**Computed lattice parameter a and density of states near the Fermi level for a set of crystals with the fcc structure**

In what follows, 10 crystals with the fcc structure are compared by their lattice parameter a and density of states near the Fermi level, all calculated with optB88-vdW in SIESTA.

```
crystal,a (Å),DOS within 0.2 eV of the Fermi level (states/eV per atom)
Pt,3.98,1.9
La,5.24,1.8
Ti,4.09,1.7
Ni,3.50,1.7
Hf,4.44,1.5
Ta,4.21,1.2
Ir,3.89,1.0
Li,4.29,0.5
Mg,4.50,0.5
Au,4.16,0.3
```

Within this set, knowing the lattice parameter a gives no clear indication of the density of states near the Fermi level.